Crystals that contain hydrogen: density and mean nearest-neighbour distance

This table gives density and mean nearest-neighbour distance for 12 crystals that contain hydrogen. They were computed in MACE at the MACE-MPA-0 level. The mean atomic mass is taken from the formula rather than from the calculations.

| crystal | structure | mean atomic mass (u) | density (g/cm³) | mean nearest-neighbour distance (Å) |
|---|---|---|---|---|
| PtH | rock salt | 98.04 | 17.490 | 2.104 |
| LuH2 | fluorite | 59.00 | 9.354 | 2.169 |
| LuH3O3 | P6_3 | 32.28 | 6.486 | 1.169 |
| VCrH | Cm | 34.65 | 6.357 | 1.812 |
| VH | rock salt | 25.98 | 5.469 | 1.991 |
| CdHClO | P6_3mc | 41.22 | 4.258 | 1.749 |
| Zn2PHO5 | P-1 | 26.97 | 3.933 | 1.526 |
| MgZnH4Se2O10 | P-1 | 22.87 | 3.346 | 1.490 |
| Zn2SiH2O5 | Imm2 | 24.09 | 3.336 | 1.477 |
| ScHO | Fddd | 20.65 | 3.071 | 2.027 |
| Rb2KScH6 | Fm-3m | 26.10 | 2.228 | 2.321 |
| CaMg3H8 | Immm | 10.09 | 1.485 | 1.961 |

Where the mean atomic mass is higher, the density is mostly higher too. Rb2KScH6 departs from this pattern relative to MgZnH4Se2O10. Its mean atomic mass is higher, 26.10 u against 22.87 u, while its density is lower, 2.228 g/cm³ against 3.346 g/cm³.

The lower density of Rb2KScH6 compared with MgZnH4Se2O10 comes from the room its atoms take up. Its volume per atom is 19.5 Å³ against 11.3 Å³, which more than offsets the heavier atoms of Rb2KScH6, since density is mass over volume per atom. The same holds for CdHClO and LuH3O3: although the mean atomic mass of CdHClO is higher, at 41.22 u against 32.28 u for LuH3O3, the density of CdHClO is lower, at 4.258 g/cm³ against 6.486 g/cm³. The volume per atom of CdHClO is 16.1 Å³, against 8.3 Å³ for LuH3O3. This explains why CdHClO is the less dense crystal despite its heavier atoms, since density is mean atomic mass over volume per atom. The density is highest for PtH (17.490 g/cm³) and lowest for CaMg3H8 (1.485 g/cm³).